In this exercise we examine 9 point defects in crystals that contain hafnium. The table reports their maximum shift of a host atom, outward shift of the neighbours and density of states near the Fermi level, each calculated with PBE as implemented in the unnamed code.

```
crystal      crystal structure                                                                 defect  max. shift of a host atom (Å)  mean outward shift of neighbours (Å)  DOS within 0.4 eV of the Fermi level (states/eV per atom)
Zr2HfTiSi4                  Pm                             Si vacancy (site 1 of 4), cell of 31 atoms                           0.11                                -0.016                                                       0.48
Hf3Ti2N5                  R-3m                             Hf vacancy (site 2 of 2), cell of 39 atoms                           0.11                                 0.078                                                       0.35
ZrHfNbN3                  Imm2                                    Nb-on-Hf antisite, cell of 30 atoms                           0.13                                 0.044                                                       0.35
HfNbAl6                   C2/m             Al vacancy (next to 8 Al, 2 Hf and 2 Nb), cell of 47 atoms                           0.08                                -0.022                                                       0.35
Hf2TiNb3N6                P3m1                              N vacancy (site 5 of 6), cell of 47 atoms                           0.09                                 0.024                                                       0.35
HfN                     I4/mmm  N vacancy, +0.75% biaxial strain in the (001) plane, cell of 31 atoms                           0.03                                -0.011                                                       0.33
Hf2Ta3Nb3C8                 Cm                      Hf-on-Nb antisite (site 1 of 3), cell of 32 atoms                           0.03                                 0.023                                                       0.30
CaMgHf2P4               P4/mmm                                    Ca-on-Hf antisite, cell of 64 atoms                           0.21                                 0.137                                                       0.29
Hf2Ti4C3N3                  C2                             Ti vacancy (site 1 of 2), cell of 35 atoms                           0.15                                 0.108                                                       0.23
```

The outward shift of the neighbours is largest for the Ca-on-Hf antisite in CaMgHf2P4, which reaches 0.137 Å, and smallest for the Al vacancy in HfNbAl6, which has -0.022 Å. In most cases, the crystals whose outward shift of the neighbours is larger are also those whose maximum shift of a host atom is larger. Consider, as a counterexample, the Hf-on-Nb antisite in Hf2Ta3Nb3C8 and the Si vacancy in Zr2HfTiSi4. The outward shift of the neighbours is 0.023 Å for the Hf-on-Nb antisite in Hf2Ta3Nb3C8 and -0.016 Å for the Si vacancy in Zr2HfTiSi4, whereas the maximum shift of a host atom is 0.03 Å and 0.11 Å, so the maximum shift of a host atom of the Hf-on-Nb antisite in Hf2Ta3Nb3C8 is smaller despite its larger outward shift of the neighbours.